For 7 crystals of space group Cmc2_1 that contain sulfur, the minimum direct gap and lattice parameter c were calculated with PBEsol in SIESTA 5.4.2. The values are given below.

```
crystal,minimum direct gap (eV),c (Å)
Ag2GeS3,0.579,6.444
K2S3,1.265,7.269
Na2S3,1.287,6.693
Mg2HgSe2S,1.610,6.857
Li2S3,1.716,6.982
Mg2CdSe2S,2.113,6.795
Mg2ZnSe2S,2.417,6.567
```

Lattice parameter c: maximum for K2S3 (7.269 Å), minimum for Ag2GeS3 (6.444 Å). In this set, the lattice parameter c and the minimum direct gap appear unrelated. Mg2ZnSe2S 6.567 Å, Mg2CdSe2S 6.795 Å, Mg2HgSe2S 6.857 Å: one element moves down its group of the periodic table, and the lattice parameter c increases each time.